## Results for crystals of space group C2: band gaps

Calculated band gaps are given for 13 crystals of space group C2. The calculations used TPSS and were run in VASP. The crystal structures had been relaxed with PBE before these calculations. Unlike the other columns, the mean atomic mass is obtained from the formula and not computed.

```
crystal        mean atomic mass (u)  band gap (eV)
AlGa2P3O12                       25           4.94
Si4GeSnO12                       28           3.88
Si2SnO6                          30           3.49
ZrTiGe4O12                       35           3.40
Si2GeSn3N8                       43           0.91
K4Na4Si3GeAs8                    50           0.91
K2Na2SiGeAs4                     52           0.83
K4Na4SiGe3As8                    55           0.86
KNaGeAs2                         57           0.83
Ta2Nb3N5                         71           0.00
TaNbN2                           75           0.00
HfNbSi2Ge2                       79           0.00
V3Al3Bi2Sb                       86           0.00
```

Splitting the table by whether the crystals contain oxygen gives mean band gaps of 3.93 eV for those 4 crystals and 0.48 eV for the others. Crystals with a larger band gap tend to have a lower mean atomic mass, though not in every case. K4Na4SiGe3As8 and K2Na2SiGeAs4 do not follow this tendency. K4Na4SiGe3As8 has the larger band gap (0.86 eV against 0.83 eV), but its mean atomic mass (55 u) is higher than that of K2Na2SiGeAs4 (52 u).